For 14 films with (11-20) faces that contain nitrogen, the following table gives the mean nearest-neighbour distance, surface energy and work function as calculated with PBE in VASP 6.6.1.

```
crystal	crystal structure	film	mean nearest-neighbour distance (Å)	surface energy (J/m²)	work function (eV)
TaN(11-20)	WC type	5.9 Å	2.119	3.00	4.38
TaNbN2(11-20)	P-6m2	4.4 Å	2.109	2.99	4.00
Sc2TaNbN4(11-20)	P-6m2	4.6 Å	2.026	2.72	3.36
TiWN(11-20)	P3m1	7.5 Å	2.039	2.67	3.61
TaNb3N4(11-20)	P-6m2	7.4 Å	2.102	2.52	3.97
VMoN2(11-20)	P-6m2	8.5 Å	2.042	2.45	4.29
TaMoN2(11-20)	P6_3/mmc	5.8 Å	2.066	2.40	3.88
ZrNbN2(11-20)	P-6m2	4.6 Å	2.045	2.29	3.66
VWCN(11-20)	R3m	7.6 Å	1.951	2.17	4.20
GaInN2(11-20)	R-3m	4.8 Å	2.157	1.53	4.70
Nb2CN(11-20)	P3m1	9.9 Å	2.023	1.41	3.83
TiNbN2(11-20)	P3m1	4.8 Å	1.948	1.26	3.45
MgIn2N2(11-20)	R-3m	6.7 Å	2.148	0.99	4.07
HgSnPN(11-20)	P3m1	5.9 Å	2.182	0.46	4.89
```

HgSnPN(11-20) has the largest work function in the table, 4.89 eV, and Sc2TaNbN4(11-20) has the smallest, 3.36 eV. Crystals with a larger work function tend to have a larger mean nearest-neighbour distance as well, though the relation is not strict. Compared with ZrNbN2(11-20), VWCN(11-20) has a larger work function, 4.20 eV against 3.66 eV, but a mean nearest-neighbour distance that is smaller, 1.951 Å against 2.045 Å. For the crystals that contain niobium, 6 in number, the mean work function is 3.71 eV, while the remaining crystals average 4.25 eV.